## Calculated formation energy, effective hole mass and mean nearest-neighbour distance of crystals of space group Cm

The following table summarizes the formation energy, effective hole mass and mean nearest-neighbour distance calculated for 9 crystals of space group Cm, where every calculation used r2SCAN+D3(BJ) in VASP 6.6.1.

| crystal | formation energy (eV/atom) | hole mass (mₑ) | mean nearest-neighbour distance (Å) |
|---|---|---|---|
| BiSb3Te2Se4 | -0.235 | 0.39 | 2.83 |
| InBiS3 | -0.537 | 1.21 | 2.58 |
| Ga2In2Te2SeS | -0.527 | 0.26 | 2.53 |
| Ga4Te2SeS | -0.529 | 0.35 | 2.47 |
| Al3InSe4 | -0.773 | 0.43 | 2.46 |
| GaIn3S4 | -0.744 | 0.36 | 2.45 |
| GaAlAs2 | -0.511 | 0.24 | 2.44 |
| WMoS4 | -1.019 | 0.68 | 2.40 |
| Ga5InS6 | -0.800 | 0.46 | 2.34 |

Among the crystals in the table, InBiS3 has the largest effective hole mass (1.21 mₑ), whereas GaAlAs2 has the smallest (0.24 mₑ). A smaller effective hole mass is mostly found in crystals whose formation energy is higher.

For BiSb3Te2Se4 and Ga2In2Te2SeS the tendency does not hold. With -0.235 eV/atom, the formation energy of BiSb3Te2Se4 is higher than the -0.527 eV/atom of Ga2In2Te2SeS, yet its effective hole mass, 0.39 mₑ, is larger than 0.26 mₑ. With formation energies of -0.537 eV/atom and -0.527 eV/atom, InBiS3 and Ga2In2Te2SeS are nearly alike in this respect, whereas their effective hole masses, 1.21 mₑ and 0.26 mₑ, are clearly not.